The table below lists elastic constant C13 and elastic constant C44 for 14 crystals of space group I-4, all calculated with PBE in CP2K 2026.2.

```
crystal    C13 (GPa)  C44 (GPa)
YNbGe2O8      112.07      47.04
ZnIn2Se4       22.21      23.16
SiGeO4         23.23      23.94
ZnAl2Se4       30.58      35.50
ZnHgSiSe4      27.39      26.07
InPS4          16.48      16.67
AlAsO4         18.70      18.63
ScPS4          10.40       8.49
AuPS4          22.75      19.47
ZnGa2Se4       28.30      32.11
CsLiTeO4       13.06       7.85
ZnGaInTe4      18.91      20.34
GaPO4          24.61      23.99
ZnHgSiS4       34.24      29.10
```

On the whole, the elastic constant C44 follows the elastic constant C13: a crystal with a higher elastic constant C13 usually has a higher elastic constant C44. Look at AuPS4 and ZnIn2Se4 to see that the rule is not strict: AuPS4 has a higher elastic constant C13 (22.75 GPa against 22.21 GPa), but a lower elastic constant C44 (19.47 GPa against 23.16 GPa).